### Calculated band gaps of crystals with the wurtzite structure

This table collects AM05 results for the band gaps of 11 crystals with the wurtzite structure. I performed the calculations with Elk 10.4.9. All structures were relaxed with PBE prior to the calculations reported here. Note on the mass column: these values follow from the formulas and were not computed.

```
crystal  mean atomic mass (u)  band gap (eV)
ZnTe                       96          1.071
InP                        73          0.488
GaAs                       72          0.167
ZnSe                       72          1.166
AgCl                       72          1.305
InN                        64          0.000
GaP                        50          1.251
ZnS                        49          2.064
GaN                        42          1.762
AlN                        20          4.045
BN                         12          5.017
```

The band gap ranges from 0.000 eV for InN to 5.017 eV for BN. I observe a tendency for the mean atomic mass to decrease as the band gap increases, with some exceptions. Compare ZnTe and InN. The band gap of ZnTe is larger (1.071 eV against 0.000 eV), but its mean atomic mass is higher (96 u against 64 u), contrary to the tendency.